The values below are transverse speed of sound and longitudinal speed of sound of 11 crystals of space group P2/m, computed with SevenNet-0 as implemented in SevenNet.

| crystal | transverse speed of sound (km/s) | longitudinal speed of sound (km/s) |
|---|---|---|
| Si2GeSnO8 | 4.975 | 8.839 |
| Mg3ZnO4 | 4.381 | 7.744 |
| Mg3CdO4 | 3.762 | 7.027 |
| Mg3HgO4 | 2.699 | 5.741 |
| La4SeSO4 | 2.657 | 4.929 |
| FeNi2Cu | 2.613 | 5.399 |
| CoCu | 2.299 | 5.040 |
| Mg2ZnCd3Se6 | 1.810 | 3.146 |
| NbW3 | 1.588 | 4.554 |
| Ni3Ag3Au2Sn4 | 0.986 | 2.993 |
| Cu3Ag3Au2Sn4 | 0.918 | 2.700 |

Where the transverse speed of sound is higher, the longitudinal speed of sound is usually higher too. Compare La4SeSO4 and FeNi2Cu: the transverse speed of sound is 2.657 km/s for La4SeSO4 and 2.613 km/s for FeNi2Cu, yet the longitudinal speed of sound of La4SeSO4, 4.929 km/s, is lower than that of FeNi2Cu, 5.399 km/s.